# Maximum shift of a host atom and defect formation energy of cobalt vacancies

This screening covered 10 cobalt vacancies. Their maximum shift of a host atom and defect formation energy were computed with PBEsol in VASP and are collected in the table.

```
crystal     crystal structure                                                               defect  max. shift of a host atom (Å)  defect formation energy (eV)
FeCo2Si               Heusler                                         Co vacancy, cell of 31 atoms                          0.141                         0.739
CoF2                 P4_2/mnm                                         Co vacancy, cell of 23 atoms                          0.243                         0.847
Al4CoNiRu2               R-3m                                         Co vacancy, cell of 31 atoms                          0.038                         1.796
Fe5Co3                  Im-3m                                         Co vacancy, cell of 31 atoms                          0.071                         1.969
LiCoO2                   R-3m                                         Co vacancy, cell of 27 atoms                          0.187                         2.368
CoSbS                   P2_13                                         Co vacancy, cell of 23 atoms                          0.130                         2.386
Co3NiSi8                Pm-3m                                         Co vacancy, cell of 23 atoms                          0.030                         2.945
CoAs2                  P2_1/c                                         Co vacancy, cell of 35 atoms                          0.166                         3.030
VCoSi                   I-4m2  Co vacancy, −1% biaxial strain in the (001) plane, cell of 23 atoms                          0.198                         3.115
CoNiSi4                P4/mmm  Co vacancy, −1% biaxial strain in the (001) plane, cell of 23 atoms                          0.194                         3.204
```

Across the table, the defect formation energy does not follow the maximum shift of a host atom in any obvious way.